Lattice parameter a, minimum optical phonon frequency and band gap for crystals of space group I-42d that contain phosphorus

The table lists 9 crystals of space group I-42d that contain phosphorus. For each, it gives the lattice parameter a, minimum optical phonon frequency and band gap. The values were calculated with PBEsol in the unnamed code.

\begin{tabular}{lrrr}
\hline
crystal & a (Å) & min. optical phonon at Γ (cm⁻¹) & band gap (eV) \\
\hline
ZnGeP2 & 5.4243 & 93 & 1.069 \\
CuSnP2 & 5.4696 & 84 & 0.000 \\
CdSiP2 & 5.6442 & 64 & 1.241 \\
ZnPbP2 & 5.7059 & 59 & 0.000 \\
CdGeP2 & 5.7131 & 60 & 0.814 \\
CdSnP2 & 5.8868 & 56 & 0.356 \\
CdPbP2 & 5.9659 & 48 & 0.000 \\
SiSnP2 & 6.5758 & 54 & 0.000 \\
GePbP2 & 6.7847 & 46 & 0.000 \\
\hline
\end{tabular}

GePbP2 had the largest lattice parameter a in the table, 6.7847 Å. ZnGeP2 had the smallest, 5.4243 Å. A larger lattice parameter a generally went with a lower minimum optical phonon frequency. This was a tendency, not a strict rule. CdGeP2 went against this. Its lattice parameter a was larger than that of ZnPbP2 (5.7131 Å against 5.7059 Å). Yet its minimum optical phonon frequency was higher: 60 cm⁻¹ against 59 cm⁻¹. The band gaps here came from PBEsol. Such gaps are usually smaller than measured ones.